The 12 crystals that contain cadmium in the table below are compared by their minimum direct gaps, which were computed with VASP 6.6.1 at the PBE level. These calculations start from crystal structures which had been relaxed with PBEsol beforehand. While the other values come from the calculations, the mean atomic mass is fixed by the formula of each crystal.

| crystal | structure | mean atomic mass (u) | minimum direct gap (eV) |
|---|---|---|---|
| CdSO4 | Pmn2_1 | 34.7 | 3.6 |
| ZnCdGe2O6 | R3 | 41.9 | 2.2 |
| Zn3CdS4 | P3m1 | 54.6 | 1.7 |
| CdPbSe2 | P3m1 | 119.4 | 1.6 |
| CdP2 | I4_122 | 58.1 | 1.6 |
| MgCdSe2 | P3m1 | 73.7 | 1.4 |
| CdS | P6_3mc | 72.2 | 1.2 |
| CdS | zinc blende | 72.2 | 1.2 |
| CdPbTeS | P3m1 | 119.8 | 1.1 |
| NaLaCd4P4 | P2/m | 73.5 | 1.0 |
| Zn2CdHgS4 | P3m1 | 71.5 | 0.8 |
| Cd4HgTe5 | Imm2 | 128.8 | 0.4 |

There is a tendency in the table for a larger minimum direct gap to go together with a lower mean atomic mass, even if not every crystal fits it. Not all crystals fit this pattern, as the case of CdPbSe2 and Zn2CdHgS4 shows: the minimum direct gap of CdPbSe2 is larger (1.6 eV against 0.8 eV), while its mean atomic mass is higher (119.4 u against 71.5 u). At 3.6 eV, the minimum direct gap of CdSO4 is the largest in the table, whereas Cd4HgTe5 has the smallest minimum direct gap, with 0.4 eV.